Table of lattice parameter b, volume per atom and density for crystals of space group Pmma

The lattice parameter b, volume per atom and density listed here for 6 crystals of space group Pmma are calculated values (r2SCAN, the unnamed code). The mean atomic mass follows directly from each formula and is not an output of the calculations.

```
crystal,b (Å),mean atomic mass (u),volume per atom (Å³),density (g/cm³)
ZrTiO4,3.1247,34,11.7,4.8
Zr2TiSnO8,3.1748,40,12.1,5.5
ZrSnO4,3.2294,46,12.5,6.1
Ni2PtRu3,3.7651,103,12.9,13.2
ZnAu,3.0644,131,15.6,14.0
AgAu,2.8511,152,17.4,14.5
```

The highest density belongs to AgAu, at 14.5 g/cm³, and the lowest density to ZrTiO4, at 4.8 g/cm³. Sorting the table by mean atomic mass also sorts it by density, without a single exception. Averaged over the 3 crystals that contain oxygen, the density is 5.5 g/cm³, against 13.9 g/cm³ for the rest.